The data cover 13 point defects in crystals that contain silicon. For each one the table gives the distance to the site's neighbours and maximum gap near the Fermi level. We calculated them with r2SCAN, using VASP 6.6.1.

| crystal | crystal structure | defect | mean distance to neighbours (Å) | max. gap near the Fermi level (eV) |
|---|---|---|---|---|
| TiSiO4 | F-43m | Nb-doped, cell of 24 atoms | 1.88 | 4.329 |
| Mg2SiGeN4 | Pc | 6.25% S | 2.21 | 3.646 |
| Si7Sn | P-43m | P-doped, cell of 32 atoms | 2.36 | 0.269 |
| SiGe | zinc blende | Al-doped, cell of 32 atoms | 2.45 | 0.714 |
| TiSiC2 | P3m1 | Sb-doped, cell of 48 atoms | 2.11 | 1.066 |
| Si2GeSnO8 | Pm | 12.5% F | 2.18 | 1.482 |
| Si7Ge | Pm | 3.57% P | 2.35 | 0.433 |
| SiGeSn2O8 | Imm2 | 25% Bi | 2.15 | 0.566 |
| Si3Sn | R3m | Al-doped, cell of 28 atoms | 2.43 | 0.221 |
| Si | diamond | F-doped, cell of 32 atoms | 2.53 | 0.270 |
| Mg2SiO4 | Cmc2_1 | Sb-doped, cell of 42 atoms | 2.09 | 2.393 |
| SiO2 | I-42d | F-doped, cell of 24 atoms | 1.88 | 4.822 |
| SiS2 | I-42d | Li-doped, cell of 24 atoms | 2.53 | 1.386 |

- Sorting by distance to the site's neighbours roughly reverses the order by maximum gap near the Fermi level. Crystals with a larger distance to the site's neighbours mostly have a smaller maximum gap near the Fermi level.
- Li-doped SiS2 is an exception. Its distance to the site's neighbours is larger than that of Si7Ge with 3.57% P (2.53 Å against 2.35 Å). Yet its maximum gap near the Fermi level is larger: 1.386 eV against 0.433 eV.
- For the 5 crystals that contain oxygen, the distance to the site's neighbours averages 2.04 Å. For the remaining crystals it averages 2.37 Å.